## Calculated change in volume per atom and distance to the site's neighbours of point defects in crystals that contain silicon

This table holds calculated change in volume per atom and distance to the site's neighbours for 10 point defects in crystals that contain silicon. The calculations used PET-MAD-S 1.6 as implemented in UPET 0.3.1.

```
crystal     crystal structure                      defect  change in volume (%)  mean distance to neighbours (Å)
Ti3IrSi4                   Pm                    12.5% Bi                  8.84                             2.92
Si3Ge2                   C2/m                    8.33% Co                 −1.33                             2.27
Si2Ge3Sn                 P3m1                     16.7% P                 −1.63                             2.43
Si3Sb4                  I-43d                    16.7% Ga                  1.31                             2.66
Si3Ge4Sn                P-43m   B-doped, cell of 32 atoms                 −2.63                             2.15
SiGe2Pb                  Pmm2  Sb-doped, cell of 32 atoms                 −0.27                             2.65
TaSiGe                 P3_212  Sn-doped, cell of 27 atoms                  3.10                             2.88
SiGe                       Cm                    6.67% Bi                  2.45                             2.67
SiC                    P6_3mc                    6.25% Ni                  0.06                             1.94
ZrHfTi2Si8                 Cm                      25% Ta                  0.38                             2.69
```

A larger distance to the site's neighbours mostly goes with a larger change in volume per atom in this table. Si2Ge3Sn with 16.7% P has a larger distance to the site's neighbours than SiC with 6.25% Ni (2.43 Å against 1.94 Å). Its change in volume per atom is nevertheless smaller: −1.63 % against 0.06 %. Ti3IrSi4 with 12.5% Bi has the largest distance to the site's neighbours in the table (2.92 Å), and SiC with 6.25% Ni has the smallest distance to the site's neighbours (1.94 Å).